## Table of surface energy and band gap for films with (11-20) faces

For 12 films with (11-20) faces, surface energy and band gap as calculated with PBEsol using GPAW 26.7.0.

```
crystal            crystal structure    film  surface energy (J/m²)  band gap (eV)
ZnSiO3(11-20)                    R3m   7.8 Å                  0.043          2.752
Mg3HgTe2S2(11-20)               P3m1  10.8 Å                  0.262          1.568
CdS(11-20)                  wurtzite  12.4 Å                  0.399          1.611
TlAuP2(11-20)                    R3m   8.1 Å                  0.466          0.000
MgS(11-20)                  wurtzite  14.1 Å                  0.607          3.360
CrTe(11-20)                NiAs type   6.1 Å                  0.714          0.000
TaInSe2(11-20)                 P-6m2   8.5 Å                  1.010          0.000
NbMoAs2(11-20)                 P-6m2   6.3 Å                  1.215          0.000
HfSiC2(11-20)                   P3m1   6.6 Å                  1.682          1.123
AlCo(11-20)                  WC type   8.1 Å                  2.222          0.000
TaN(11-20)                   WC type   5.8 Å                  3.406          0.000
Ti2CN(11-20)                    R-3m   6.0 Å                  3.476          0.000
```

Surface energy tends to fall as band gap rises in this table. An exception is HfSiC2(11-20): its band gap is larger than that of TlAuP2(11-20) (1.123 eV against 0.000 eV), yet its surface energy is higher (1.682 J/m² against 0.466 J/m²). The 3 crystals that contain sulfur have a mean surface energy of 0.423 J/m², the others 1.582 J/m². Ti2CN(11-20) has the highest surface energy (3.476 J/m²), and ZnSiO3(11-20) has the lowest surface energy (0.043 J/m²).